## Band gap and mean nearest-neighbour distance for a set of crystals of space group Ama2

The table lists the band gap and mean nearest-neighbour distance of 10 crystals of space group Ama2, calculated with LDA in VASP. The column for mean atomic mass is derived from the formula rather than from the calculations.

```
crystal     band gap (eV)  mean nearest-neighbour distance (Å)  mean atomic mass (u)
In2TeS                0.0                                2.752                    97
GaInAg2Te4            0.0                                2.660                   114
In4Sb2AsP             0.0                                2.607                   101
Nb2MnGe               0.0                                2.494                    78
SiGe5Sn2              0.0                                2.468                    79
Sc2CdS4               1.7                                2.468                    47
Hg2GeSe4              0.0                                2.467                   113
In2TeN                0.3                                2.440                    93
SiGe                  0.3                                2.369                    50
La2YNbO7              2.9                                2.096                    52
```

The largest mean nearest-neighbour distance in the table belongs to In2TeS (2.752 Å), the smallest to La2YNbO7 (2.096 Å). As a rule, a larger mean nearest-neighbour distance goes with a smaller band gap, though the pattern is not strict. The trend does not hold everywhere. Compared with Hg2GeSe4, Sc2CdS4 has a larger mean nearest-neighbour distance (2.468 Å against 2.467 Å), but its band gap is larger (1.7 eV against 0.0 eV). For Sc2CdS4 the mean nearest-neighbour distance is 2.468 Å and for Hg2GeSe4 it is 2.467 Å, almost the same. Their band gap, at 1.7 eV and 0.0 eV, is clearly different.